Computed volume per atom, lattice parameter b, lattice parameter c and Grüneisen parameter of crystals of space group Cmcm that contain silicon

Below are 6 crystals of space group Cmcm that contain silicon with their volume per atom, lattice parameter b, lattice parameter c and Grüneisen parameter. The values were calculated with PBEsol, using Quantum ESPRESSO 7.5.

| crystal | volume per atom (Å³) | b (Å) | c (Å) | Grüneisen parameter at 300 K |
|---|---|---|---|---|
| BaSi | 30.156 | 11.909 | 4.0792 | 1.00 |
| SrSi | 26.708 | 11.252 | 4.0014 | 1.28 |
| CaSi | 23.001 | 10.644 | 3.8633 | 1.30 |
| TiSi2 | 13.904 | 13.347 | 3.5548 | 1.44 |
| ZrSi | 17.219 | 9.877 | 3.7414 | 1.53 |
| HfSi | 16.655 | 9.763 | 3.7151 | 1.60 |

Crystals with a larger volume per atom mostly have a smaller Grüneisen parameter, though not without exceptions. Compare ZrSi with TiSi2: volume per atom 17.219 Å³ against 13.904 Å³, Grüneisen parameter 1.53 against 1.44. The volume per atom of ZrSi is larger, and still its Grüneisen parameter is larger. The Grüneisen parameter decreases step by step along CaSi 1.30, SrSi 1.28, BaSi 1.00, where only one element moves down a group. HfSi has the largest Grüneisen parameter in the table (1.60). The smallest Grüneisen parameter belongs to BaSi (1.00).